Computed values of mean nearest-neighbour distance and surface energy across films with (101) faces

Listed below are 18 films with (101) faces together with their mean nearest-neighbour distance and surface energy. Each value is the result of an EAM calculation performed in LAMMPS.

```json
[
  {"crystal": "NiMo2(101)", "crystal structure": "I4/mcm", "film": "9.2 Å", "mean nearest-neighbour distance (Å)": 2.494, "surface energy (J/m²)": 2.25},
  {"crystal": "CoMo2(101)", "crystal structure": "I4/mcm", "film": "7.4 Å", "mean nearest-neighbour distance (Å)": 2.497, "surface energy (J/m²)": 2.26},
  {"crystal": "Al2Cu(101)", "crystal structure": "I4/mcm", "film": "7.5 Å", "mean nearest-neighbour distance (Å)": 2.500, "surface energy (J/m²)": 1.22},
  {"crystal": "Ta2Ni(101)", "crystal structure": "I4/mcm", "film": "9.6 Å", "mean nearest-neighbour distance (Å)": 2.544, "surface energy (J/m²)": 2.29},
  {"crystal": "CoPt(101)", "crystal structure": "P4/mmm", "film": "13.1 Å", "mean nearest-neighbour distance (Å)": 2.583, "surface energy (J/m²)": 2.41},
  {"crystal": "TiCu(101)", "crystal structure": "P4/nmm", "film": "8.3 Å", "mean nearest-neighbour distance (Å)": 2.596, "surface energy (J/m²)": 1.64},
  {"crystal": "Ta2Co(101)", "crystal structure": "I4/mcm", "film": "3.9 Å", "mean nearest-neighbour distance (Å)": 2.604, "surface energy (J/m²)": 2.29},
  {"crystal": "Cu2Ag3(101)", "crystal structure": "P4/nmm", "film": "5.6 Å", "mean nearest-neighbour distance (Å)": 2.649, "surface energy (J/m²)": 1.18},
  {"crystal": "Zr2Ni(101)", "crystal structure": "I4/mcm", "film": "6.1 Å", "mean nearest-neighbour distance (Å)": 2.671, "surface energy (J/m²)": 1.90},
  {"crystal": "PdPt(101)", "crystal structure": "P4/mmm", "film": "11.2 Å", "mean nearest-neighbour distance (Å)": 2.679, "surface energy (J/m²)": 1.90},
  {"crystal": "WMo8(101)", "crystal structure": "I4/mmm", "film": "8.9 Å", "mean nearest-neighbour distance (Å)": 2.693, "surface energy (J/m²)": 2.57},
  {"crystal": "AuPt(101)", "crystal structure": "P4/mmm", "film": "3.7 Å", "mean nearest-neighbour distance (Å)": 2.712, "surface energy (J/m²)": 1.16},
  {"crystal": "TiTa4Mo5(101)", "crystal structure": "P4/mmm", "film": "9.4 Å", "mean nearest-neighbour distance (Å)": 2.744, "surface energy (J/m²)": 2.44},
  {"crystal": "Ta3WMo2(101)", "crystal structure": "P4/mmm", "film": "12.1 Å", "mean nearest-neighbour distance (Å)": 2.753, "surface energy (J/m²)": 2.57},
  {"crystal": "Ta5W4Mo(101)", "crystal structure": "P4/mmm", "film": "12.6 Å", "mean nearest-neighbour distance (Å)": 2.756, "surface energy (J/m²)": 2.66},
  {"crystal": "AgAu(101)", "crystal structure": "P4/mmm", "film": "12.0 Å", "mean nearest-neighbour distance (Å)": 2.782, "surface energy (J/m²)": 0.95},
  {"crystal": "TiAu4(101)", "crystal structure": "I4/m", "film": "13.5 Å", "mean nearest-neighbour distance (Å)": 2.794, "surface energy (J/m²)": 1.17},
  {"crystal": "TiAl(101)", "crystal structure": "P4/mmm", "film": "13.9 Å", "mean nearest-neighbour distance (Å)": 2.810, "surface energy (J/m²)": 1.15}
]
```

No crystal in the table exceeds the surface energy of Ta5W4Mo(101), which is 2.66 J/m², and none falls below that of AgAu(101), which is 0.95 J/m². In this table, the surface energy shows no clear dependence on the mean nearest-neighbour distance. Dividing the table into the 3 crystals that contain gold and the remainder gives mean surface energies of 1.09 J/m² and 2.05 J/m², respectively.